**Survey of change in volume per atom, maximum gap near the Fermi level and distance to the site's neighbours in point defects in crystals that contain silicon**

For 7 point defects in crystals that contain silicon, the change in volume per atom, maximum gap near the Fermi level and distance to the site's neighbours were calculated with PBE+D3(BJ) in VASP. The results follow.

| crystal | crystal structure | defect | change in volume (%) | max. gap near the Fermi level (eV) | mean distance to neighbours (Å) |
|---|---|---|---|---|---|
| SiPCl | Cc | Se-doped, cell of 30 atoms | −2.767 | 0.45 | 2.28 |
| ZnSiN2 | R3m | Li-doped, +0.8% biaxial strain in the (0001) plane, cell of 28 atoms | −0.131 | 0.88 | 1.95 |
| SiSe2 | Ibam | Al-doped, cell of 36 atoms | −0.341 | 1.47 | 2.40 |
| SiS2 | Ibam | P-doped, cell of 36 atoms | −0.412 | 1.61 | 2.24 |
| Si5SnC6 | R3 | 20% In | 8.853 | 2.09 | 2.16 |
| Si3N4 | P6_3/m | 12.5% C | 2.580 | 2.53 | 1.83 |
| SiO2 | I4/mcm | Ge-doped, cell of 24 atoms | 1.294 | 4.17 | 1.80 |

The largest change in volume per atom in the table belongs to Si5SnC6 with 20% In (8.853 %), the smallest to Se-doped SiPCl (−2.767 %). Crystals with a larger maximum gap near the Fermi level tend to have a larger change in volume per atom as well. Compare P-doped SiS2 and Li-doped ZnSiN2. The maximum gap near the Fermi level is larger for P-doped SiS2 (1.61 eV) than for Li-doped ZnSiN2 (0.88 eV), while the change in volume per atom is smaller for P-doped SiS2 (−0.412 %) than for Li-doped ZnSiN2 (−0.131 %). Ge-doped SiO2 and Si5SnC6 with 20% In form a further exception. Although Ge-doped SiO2 has a larger maximum gap near the Fermi level (4.17 eV, compared with 2.09 eV for Si5SnC6 with 20% In), its change in volume per atom is smaller: 1.294 %, compared with 8.853 %.